Computed density of states near the Fermi level and change in volume per atom across rhenium-doped crystals

Here we compare density of states near the Fermi level and change in volume per atom for 14 rhenium-doped crystals. The values come from calculations with r2SCAN, run in VASP 6.6.1.

```
crystal     crystal structure                      defect  DOS within 0.4 eV of the Fermi level (states/eV per atom)  change in volume (%)
IrO2                 P4_2/mnm  Re-doped, cell of 24 atoms                                                       0.44                  0.56
HfW2              cubic Laves  Re-doped, cell of 24 atoms                                                       0.40                 −0.48
WMoSi3Ge                 P4mm  Re-doped, cell of 24 atoms                                                       0.14                 −0.36
LiOsO3                   R-3c  Re-doped, cell of 40 atoms                                                       0.53                 −0.41
Mo                        bcc  Re-doped, cell of 32 atoms                                                       0.63                 −0.21
W                         bcc  Re-doped, cell of 32 atoms                                                       0.50                 −0.27
Ba3ZnRu2O9              P-3m1  Re-doped, cell of 30 atoms                                                       0.49                  0.93
Nb3Mo13                 Pm-3m  Re-doped, cell of 32 atoms                                                       0.47                 −0.21
MoP                   WC type  Re-doped, cell of 36 atoms                                                       0.37                 −0.21
TiN                 rock salt  Re-doped, cell of 32 atoms                                                       0.44                  0.25
MnCo2Ge               Heusler  Re-doped, cell of 32 atoms                                                       0.34                  1.54
MoN                    P6_3mc  Re-doped, cell of 32 atoms                                                       0.35                 −0.10
Ir3W                 P6_3/mmc  Re-doped, cell of 24 atoms                                                       0.60                 −0.23
CoWP                     Pnma  Re-doped, cell of 24 atoms                                                       0.56                 −0.27
```

Knowing the density of states near the Fermi level of a crystal here does not help predict its change in volume per atom. Compare the two ends. Re-doped Mo shows the highest density of states near the Fermi level, 0.63 states/eV per atom. Re-doped WMoSi3Ge shows the lowest density of states near the Fermi level, 0.14 states/eV per atom.